# Calculated lattice parameter c, Debye temperature, elastic constant C44 and longitudinal speed of sound of crystals with the rutile structure

Listed below are 8 crystals with the rutile structure together with their lattice parameter c, Debye temperature, elastic constant C44 and longitudinal speed of sound. Each value comes from a calculation with PET-MAD-S 1.6 in UPET.

| crystal | c (Å) | elastic Debye temperature (K) | C44 (GPa) | longitudinal speed of sound (km/s) |
|---|---|---|---|---|
| SiO2 | 2.667 | 1194 | 256 | 11.70 |
| GeO2 | 2.870 | 763 | 156 | 8.35 |
| TiO2 | 2.951 | 800 | 122 | 9.38 |
| HfO2 | 3.230 | 489 | 109 | 6.29 |
| SnO2 | 3.206 | 547 | 99 | 6.94 |
| NbO2 | 2.912 | 423 | 94 | 7.03 |
| MgH2 | 3.008 | 752 | 40 | 8.22 |
| CuH2 | 2.479 | 431 | 17 | 5.18 |

The Debye temperature and the elastic constant C44 mostly move in the same direction. A crystal with a higher Debye temperature usually also has a higher elastic constant C44. Comparing MgH2 with HfO2 shows an exception. The Debye temperature of MgH2 is higher (752 K against 489 K), while its elastic constant C44 is lower (40 GPa against 109 GPa). The series SiO2 256 GPa, GeO2 156 GPa, SnO2 99 GPa differs only in one element, taken further down the same group each time. Along it, the elastic constant C44 decreases steadily.